**Table of mean nearest-neighbour distance and layer spacing for sheets that contain scandium**

GPAW calculations with PBE+D3(BJ) gave the mean nearest-neighbour distance and layer spacing of the 14 sheets that contain scandium in the table.

<table>
<tr><th>crystal</th><th>form</th><th>mean nearest-neighbour distance (Å)</th><th>layer spacing (Å)</th></tr>
<tr><td>Sc2Sb2Te5Se</td><td>2 layers</td><td>2.87</td><td>10.295</td></tr>
<tr><td>ScSb3Te4Se2</td><td>2 layers</td><td>2.83</td><td>9.895</td></tr>
<tr><td>ScBiTeSe2</td><td>parallel, Te over a deeper Se</td><td>2.83</td><td>9.744</td></tr>
<tr><td>ScSbTeSe2</td><td>parallel, Te over Se</td><td>2.80</td><td>10.393</td></tr>
<tr><td>Sc2Bi2As3I3</td><td>2 layers</td><td>2.79</td><td>9.636</td></tr>
<tr><td>ScInTe2S</td><td>parallel, S over In</td><td>2.75</td><td>9.480</td></tr>
<tr><td>ScGeSbSe4</td><td>turned 180°, Se over Se</td><td>2.67</td><td>13.382</td></tr>
<tr><td>ScInSe3</td><td>2 layers</td><td>2.59</td><td>9.676</td></tr>
<tr><td>ScNbP2Br2</td><td>3 layers</td><td>2.51</td><td>5.798</td></tr>
<tr><td>ScAuSeS</td><td>3 layers</td><td>2.48</td><td>6.310</td></tr>
<tr><td>ScCuAsCl</td><td>2 layers</td><td>2.46</td><td>7.016</td></tr>
<tr><td>ScNbS4</td><td>2 layers</td><td>2.46</td><td>5.606</td></tr>
<tr><td>ScGaS3</td><td>3 layers</td><td>2.35</td><td>9.014</td></tr>
<tr><td>ScAlO3</td><td>2 layers</td><td>1.85</td><td>6.947</td></tr>
</table>

The mean nearest-neighbour distance is largest for Sc2Sb2Te5Se (2.87 Å) and smallest for ScAlO3 (1.85 Å). On the whole, the mean nearest-neighbour distance is larger for crystals whose layer spacing is larger. An exception: ScGeSbSe4 has a larger layer spacing than ScBiTeSe2 (13.382 Å against 9.744 Å), yet its mean nearest-neighbour distance is smaller (2.67 Å against 2.83 Å). The same deviation occurs for ScGaS3 and ScNbP2Br2. With 9.014 Å against 5.798 Å, ScGaS3 has the larger layer spacing, yet its mean nearest-neighbour distance of 2.35 Å is smaller than the 2.51 Å of ScNbP2Br2. For ScCuAsCl, the layer spacing is 7.016 Å and the mean nearest-neighbour distance is 2.46 Å. For ScAlO3, they are 6.947 Å and 1.85 Å. The layer spacings nearly agree, while the mean nearest-neighbour distances do not.